**Lead-doped crystals that contain nitrogen: maximum gap near the Fermi level, change in volume per atom, substitution energy and distance to the site's neighbours**

We calculated maximum gap near the Fermi level, change in volume per atom, substitution energy and distance to the site's neighbours for 12 lead-doped crystals that contain nitrogen with PBEsol, running Quantum ESPRESSO 7.5. The values follow.

```
crystal     crystal structure                      defect  max. gap near the Fermi level (eV)  change in volume (%)  substitution energy (eV)  mean distance to neighbours (Å)
AlGa2N3                Cmc2_1  Pb-doped, cell of 24 atoms                               1.360                  5.75                     6.242                            2.215
Al2Ga3InN6                 Pm  Pb-doped, cell of 24 atoms                               0.732                  5.44                     5.640                            2.215
ScAlGa2N4               P-42m  Pb-doped, cell of 32 atoms                               1.386                  3.44                     3.592                            2.289
GaN                  wurtzite  Pb-doped, cell of 36 atoms                               1.049                  3.25                     4.242                            2.237
Sc2InN3                  Immm  Pb-doped, cell of 30 atoms                               1.028                  2.79                     7.128                            2.397
ScInN2                 P4/mmm  Pb-doped, cell of 32 atoms                               0.436                  2.56                     6.570                            2.437
Li3N                   P6/mmm  Pb-doped, cell of 32 atoms                               0.653                  2.28                     2.147                            2.501
Sc3In2N5                 C2/m  Pb-doped, cell of 30 atoms                               0.923                  1.78                     2.456                            2.386
Sc3InN4                I4/mmm  Pb-doped, cell of 32 atoms                               0.263                  1.55                     2.339                            2.350
YAlIn2N4                   Pm  Pb-doped, cell of 32 atoms                               0.659                  0.53                     4.910                            2.310
YGaN2                   P-4m2  Pb-doped, cell of 32 atoms                               0.530                  0.38                     4.453                            2.232
YSc2N3                   Pmmm  Pb-doped, cell of 24 atoms                               0.354                 -0.43                     6.096                            2.335
```

Crystals with a larger maximum gap near the Fermi level mostly have a larger change in volume per atom as well. The tendency fails for Pb-doped YAlIn2N4 and Pb-doped ScInN2: maximum gap near the Fermi level 0.659 eV against 0.436 eV, change in volume per atom 0.53 % against 2.56 %. The crystal with the larger maximum gap near the Fermi level, Pb-doped YAlIn2N4, has the smaller change in volume per atom. At the ends of the maximum gap near the Fermi level range stand Pb-doped Sc3InN4, with 0.263 eV, and Pb-doped ScAlGa2N4, with 1.386 eV. The defects carry no charge, and their energies assume exchange of atoms with the pure elements.